For 10 crystals of three elements, the shear modulus, bulk modulus and band gap given here were calculated with PBE, using GPAW.

| crystal | structure | shear modulus (GPa) | bulk modulus (GPa) | band gap (eV) |
|---|---|---|---|---|
| La2Se2S | P-6m2 | 10.4 | 48 | 1.286 |
| LiRu2W | Heusler | 88.2 | 223 | 0.000 |
| B3SbP2 | Imm2 | 127.7 | 137 | 0.595 |
| NaGaCd2 | F-43m | 6.7 | 32 | 0.000 |
| RbK3F4 | Cmmm | 15.6 | 28 | 5.799 |
| Ga2Te2S | Cc | 13.2 | 25 | 0.775 |
| AlCoCu2 | P4/mmm | 70.8 | 158 | 0.000 |
| HfSi5N8 | R-3m | 184.9 | 259 | 1.865 |
| Al6As5P | P31m | 39.5 | 70 | 1.762 |
| AlGaSe3 | Cc | 19.4 | 28 | 1.285 |

Where the shear modulus is higher, the bulk modulus is mostly higher as well. Not every pair follows the pattern. For AlGaSe3 and La2Se2S, the shear moduli are 19.4 GPa and 10.4 GPa, so AlGaSe3 has the higher shear modulus, yet the bulk moduli are 28 GPa and 48 GPa, and the bulk modulus of AlGaSe3 is the lower one. Of all entries, NaGaCd2 has the lowest shear modulus at 6.7 GPa, and HfSi5N8 the highest at 184.9 GPa. Averaged over the 3 crystals that contain gallium, the shear modulus is 13.1 GPa, compared with 76.7 GPa for the rest.